### The densities of states near the Fermi level of crystals of space group P3m1

For this part of the work we calculated the densities of states near the Fermi level of 7 crystals of space group P3m1, using r2SCAN+SOC as implemented in VASP, and the results are collected in the table below. Structural relaxation had already been carried out with PBE before these values were calculated. The mean atomic mass depends only on the formula, so it is not an outcome of the calculations.

```
crystal   DOS within 0.2 eV of the Fermi level (states/eV per atom)  mean atomic mass (u)
Ge5Sn                                                           0.0                 80.31
Ge3Sn                                                           0.0                 84.15
SiGe4Sn3                                                        0.2                 84.34
Ge7Pb                                                           0.1                 89.45
Ge5Pb                                                           0.1                 95.06
SiGe4Pb3                                                        0.3                117.53
PdPtSbI                                                         0.4                137.54
```

Looking across the table, the density of states near the Fermi level and the mean atomic mass mostly move together, so that a higher density of states near the Fermi level usually comes with a higher mean atomic mass. The comparison between SiGe4Sn3 and Ge5Pb runs the other way. Although the density of states near the Fermi level of SiGe4Sn3 is higher, at 0.2 states/eV per atom against 0.1 states/eV per atom, its mean atomic mass is lower, at 84.34 u against 95.06 u. The mean density of states near the Fermi level of the 3 crystals that contain tin is 0.1 states/eV per atom. The crystals that remain have a mean density of states near the Fermi level of 0.2 states/eV per atom.